**Mean nearest-neighbour distance and density: calculated values for crystals that contain sulfur**

The 8 crystals that contain sulfur in this table are compared by mean nearest-neighbour distance and density. The calculations used PBE and were run in VASP. The mean atomic mass follows from the formula of each crystal and therefore does not depend on the calculations. Measured volumes are usually slightly smaller than those from PBE, so the calculated densities are slightly low.

| crystal | mean atomic mass (u) | mean nearest-neighbour distance (Å) | density (g/cm³) |
|---|---|---|---|
| GePb3Te2S2 (P4/mmm) | 126.69 | 3.023 | 7.06 |
| Te5S3 (Pm-3m) | 91.77 | 2.993 | 5.68 |
| Sn2Pb2TeSeS2 (Pm) | 115.31 | 2.921 | 6.58 |
| WPb3S6 (Fm-3m) | 99.78 | 2.644 | 6.29 |
| Ge5Te2SeS2 (I4mm) | 76.14 | 2.614 | 5.17 |
| ZnCd2S3 (I-4m2) | 64.40 | 2.472 | 4.46 |
| CdZnS2 (Pmc2_1) | 60.48 | 2.411 | 4.37 |
| Ta3NbS10 (Pmm2) | 68.31 | 2.358 | 4.96 |

With some exceptions, the crystals with higher mean atomic masses are also those with larger mean nearest-neighbour distances. The tendency does not hold for Sn2Pb2TeSeS2 and Te5S3. The mean atomic mass of Sn2Pb2TeSeS2, 115.31 u, is higher than that of Te5S3, 91.77 u, but its mean nearest-neighbour distance, 2.921 Å, is smaller than the 2.993 Å of Te5S3. The mean nearest-neighbour distance is largest for GePb3Te2S2 (3.023 Å) and smallest for Ta3NbS10 (2.358 Å).